## Crystals that contain sulfur: formation energy and band gap

Below are 13 crystals that contain sulfur. Their formation energy and band gap come from calculations with PBEsol in Quantum ESPRESSO 7.5. Unlike the other columns, the mean atomic mass is not calculated. It is taken from the formula.

| crystal | structure | formation energy (eV/atom) | band gap (eV) | mean atomic mass (u) |
|---|---|---|---|---|
| Hg5Te3S2 | I4/mmm | -0.0305 | 0.0 | 145 |
| Ag4SnSe2S2 | P-42_1m | -0.0459 | 0.0 | 86 |
| Ge8Se5S3 | P2/m | -0.2441 | 0.0 | 67 |
| Pb2TeS | C2/m | -0.4313 | 0.4 | 144 |
| Cd8Te4SeS3 | P3m1 | -0.4452 | 0.0 | 99 |
| Cd5PbTeSeS4 | Cm | -0.4916 | 1.2 | 92 |
| FeSeS | P2_12_12 | -0.5536 | 0.5 | 56 |
| BaZrPb2S7 | Imma | -0.7154 | 0.0 | 79 |
| MgCo2S4 | spinel | -0.7259 | 0.7 | 39 |
| CsRbPt3S4 | Fmm2 | -0.7648 | 1.4 | 104 |
| Sr2MgB2S6 | C2/m | -1.2391 | 1.5 | 38 |
| KLaHf2S6 | P4/mmm | -1.6546 | 0.4 | 73 |
| Sr2CaS3 | P-3m1 | -2.2088 | 2.2 | 52 |

The highest formation energy belongs to Hg5Te3S2, with -0.0305 eV/atom. The lowest formation energy belongs to Sr2CaS3, with -2.2088 eV/atom. There is a trend in the table. Crystals with a higher formation energy tend to have a smaller band gap. Pb2TeS and BaZrPb2S7 go against this trend. The formation energy of Pb2TeS is higher (-0.4313 eV/atom against -0.7154 eV/atom). But its band gap is larger (0.4 eV against 0.0 eV). The 5 crystals that contain selenium have a mean formation energy of -0.3561 eV/atom. For the rest, the mean is -0.9713 eV/atom.

Not all of these crystals may be possible to make. Calculations like these cannot tell. Some exist only on paper.